The formation energy and density of states near the Fermi level of crystals that contain strontium

In this section we look at 7 crystals that contain strontium, whose formation energy and density of states near the Fermi level were calculated with PBEsol in Quantum ESPRESSO and are given in the table below. The mean atomic mass listed in the table follows from the formula of each crystal and does not depend on the calculations.

```
crystal	structure	mean atomic mass (u)	formation energy (eV/atom)	DOS within 0.2 eV of the Fermi level (states/eV per atom)
SrAg3AuSb2	R3m	121.7	-0.304	0.18
Sr2Al5Ga3	P2	51.9	-0.325	0.24
SrAu2As2	P4/nmm	126.3	-0.522	0.36
Sr2CdPt2	Immm	135.6	-0.694	0.44
SrZrPt4	F-43m	159.9	-0.704	0.48
BaSrIrO4	I4mm	68.7	-2.006	0.53
SrRuSe3	Imma	85.1	-0.704	0.87
```

We can see a general tendency here: where the formation energy is higher, the density of states near the Fermi level is mostly lower. The tendency does not hold for SrRuSe3 and BaSrIrO4. With a higher formation energy (-0.704 eV/atom against -2.006 eV/atom), SrRuSe3 still has a higher density of states near the Fermi level (0.87 states/eV per atom against 0.53 states/eV per atom).

Although the formation energy of Sr2CdPt2, -0.694 eV/atom, is close to that of SrRuSe3, -0.704 eV/atom, the density of states near the Fermi level of the two is clearly different: 0.44 states/eV per atom against 0.87 states/eV per atom. The density of states near the Fermi level ranges from 0.18 states/eV per atom for SrAg3AuSb2 up to 0.87 states/eV per atom for SrRuSe3.